The table below lists the maximum shift of a host atom, defect formation energy and outward shift of the neighbours of 7 molybdenum vacancies, calculated with PBEsol in GPAW.

| crystal | crystal structure | defect | max. shift of a host atom (Å) | defect formation energy (eV) | mean outward shift of neighbours (Å) |
|---|---|---|---|---|---|
| WMoO6 | P4mm | Mo vacancy, cell of 31 atoms | 0.9 | 16.6 | -0.144 |
| MoSe2 | – | Mo vacancy, sheet, cell of 35 atoms | 0.1 | 4.1 | -0.064 |
| GaMoAs | Fmm2 | Mo vacancy, +0.8% biaxial strain in the (110) plane, cell of 26 atoms | 0.1 | 1.9 | -0.010 |
| NbAl10Mo | R-3 | Mo vacancy, cell of 47 atoms | 0.1 | 3.0 | 0.016 |
| W2MoS6 | – | Mo vacancy, sheet, cell of 35 atoms | 0.0 | 7.3 | 0.033 |
| YMo4N5 | P4/mmm | Mo vacancy, cell of 29 atoms | 0.3 | 1.8 | 0.092 |
| Ba2ZnMoO6 | Fm-3m | Mo vacancy, cell of 39 atoms | 0.3 | 15.6 | 0.263 |

The largest outward shift of the neighbours in the table belongs to the Mo vacancy in Ba2ZnMoO6, with 0.263 Å. At the other end of the range lies the Mo vacancy in WMoO6, with -0.144 Å. For the crystals listed, defect formation energy and outward shift of the neighbours appear to be unrelated, at least in any clear way.

Defect energies are given for neutral defects, taking the pure elements as the source and sink of exchanged atoms.